The table below lists change in volume per atom and substitution energy for 7 indium-doped crystals, all calculated with PET-MAD-S 1.6 in UPET 0.3.1.

| crystal | crystal structure | defect | change in volume (%) | substitution energy (eV) |
|---|---|---|---|---|
| BN | wurtzite | In-doped, cell of 72 atoms | 3.86 | 9.3 |
| TlPt5Si | P4/mmm | In-doped, +2.25% biaxial strain in the (001) plane, cell of 28 atoms | -0.49 | -1.4 |
| LaYZn5Pd5 | P3m1 | In-doped, cell of 36 atoms | 1.35 | 0.2 |
| Al4CuPt3 | R3 | In-doped, cell of 32 atoms | 1.85 | 1.5 |
| RhIr3O8 | Cmmm | In-doped, cell of 24 atoms | 2.63 | -1.0 |
| CdO | rock salt | In-doped, cell of 32 atoms | -0.07 | -1.5 |
| ZnBeSi2As4 | I-4 | In-doped, cell of 32 atoms | 1.69 | 0.6 |

The substitution energy and the change in volume per atom tend to go up together: where the substitution energy is higher, the change in volume per atom is mostly larger as well. Look at In-doped ZnBeSi2As4 and In-doped RhIr3O8 to see that the rule is not strict: In-doped ZnBeSi2As4 has a higher substitution energy (0.6 eV against -1.0 eV), but a smaller change in volume per atom (1.69 % against 2.63 %).